Calculated minimum direct gaps of crystals that contain oxygen

The table below gives the minimum direct gaps of 13 crystals that contain oxygen, as calculated with SCAN in GPAW 26.7.0. The crystal structures had been relaxed with PBEsol before these calculations were made. The mean atomic mass is not a result of the calculations but follows directly from the formula.

| crystal | structure | minimum direct gap (eV) | mean atomic mass (u) |
|---|---|---|---|
| HfO2 | P4_2/nmc | 5.2 | 70.16 |
| Na2ScInO4 | P-3m1 | 1.7 | 33.72 |
| BPO4 | I-4 | 8.3 | 17.63 |
| BaZrO3 | cubic perovskite | 4.0 | 55.31 |
| In2O3 | R-3c | 1.7 | 55.53 |
| TiO2 | P3_121 | 4.1 | 26.62 |
| LuYO3 | P3m1 | 5.0 | 62.37 |
| Si2SnO6 | C2 | 4.2 | 30.10 |
| MgZnO2 | Pmn2_1 | 2.3 | 30.42 |
| NaLiNb2O6 | R3 | 3.7 | 31.17 |
| ZrSnO4 | Cmmm | 2.8 | 45.66 |
| MgSb2O6 | P4_2/mnm | 1.9 | 40.42 |
| BaTiO3 | P4mm | 2.7 | 46.64 |

Within this table, the minimum direct gap gives no clear indication of the mean atomic mass.